**Point defects in crystals that contain tin: calculated change in volume per atom and maximum gap near the Fermi level**

Calculations with PBE in GPAW provided the change in volume per atom and maximum gap near the Fermi level of 18 point defects in crystals that contain tin, which are listed in the table below.

```
crystal,crystal structure,defect,change in volume (%),max. gap near the Fermi level (eV)
GeSnO4,Cmmm,"Bi-doped, cell of 24 atoms",6.7,0.5
CdSnO3,R32,"Al-doped, cell of 30 atoms",-2.7,0.6
HfGeSn2O8,Immm,"In-doped, cell of 24 atoms",1.4,1.4
Si5SnC6,P3m1,"Ga-doped, cell of 36 atoms",1.1,0.9
Si3Sn,R3,"Al-doped, cell of 24 atoms",-1.6,0.3
SiGeSnN4,Cm,"Bi-doped, cell of 28 atoms",2.6,0.4
Cu2ZnSnSe4,I-42m,"Ag-doped, cell of 32 atoms",1.6,0.5
Li2CdSnS4,Pmn2_1,"Cl-doped, cell of 32 atoms",1.4,1.1
SiSnC2,P3m1,"Pb-doped, cell of 36 atoms",0.8,1.2
Si3Sn2C5,P3m1,"N-doped, cell of 30 atoms",-0.2,0.9
GeSn2N4,Pm,12.5% Al,-1.9,0.8
GeSnTeSe,R3m,"Br-doped, cell of 28 atoms",-0.4,0.4
Si4SnC5,P3m1,"In-doped, cell of 40 atoms",-0.2,0.9
Rb2CaSnCl6,R3,"Ba-doped, cell of 30 atoms",0.3,2.5
Cd4SiSnO8,F-43m,12.5% In,0.6,0.2
Si7Ge8Sn,Cm,"Sb-doped, cell of 32 atoms",2.4,0.3
HfSn3S8,R-3m,12.5% Cl,3.4,0.7
Si3SnC4,P3m1,"P-doped, cell of 32 atoms",3.4,0.5
```

No clear trend connects the maximum gap near the Fermi level with the change in volume per atom among these crystals. The maximum gap near the Fermi level ranges from 0.2 eV for Cd4SiSnO8 with 12.5% In to 2.5 eV for Ba-doped Rb2CaSnCl6.